## Mean nearest-neighbour distance, band gap and density in crystals that contain oxygen

Calculated with PBE in the unnamed code: mean nearest-neighbour distance, band gap and density of 9 crystals that contain oxygen. Mean atomic masses come from the formulas, not from the calculations. With PBE, calculated band gaps tend to come out below measured values.

```
crystal,mean atomic mass (u),mean nearest-neighbour distance (Å),band gap (eV),density (g/cm³)
Ca2Al7GaO14 (P1),23.45,1.82,3.8,3.01
SiGeO4 (C222_1),27.45,1.66,4.2,2.98
Si3SnO8 (Pmmm),27.58,1.82,2.8,4.98
LuYAl6O12 (P1),30.89,1.84,3.9,4.57
Na2NbSbO6 (R-3),35.66,2.07,2.5,4.91
Ba2YCu3O8 (P4/mmm),48.73,2.13,0.0,6.37
Ce2TaPO8 (Cm),51.68,1.90,0.0,6.89
Sr2TiPbO6 (P4/mmm),52.63,2.16,0.2,6.26
Hf3GeO8 (P-4m2),61.34,2.01,1.0,9.08
```

As a rule, where the density is higher, the mean atomic mass is higher too. Ca2Al7GaO14 and SiGeO4 go against this. Ca2Al7GaO14 has the higher density (3.01 g/cm³ against 2.98 g/cm³), yet its mean atomic mass is lower: 23.45 u against 27.45 u. Of all entries, Hf3GeO8 shows the highest density (9.08 g/cm³) and SiGeO4 the lowest (2.98 g/cm³).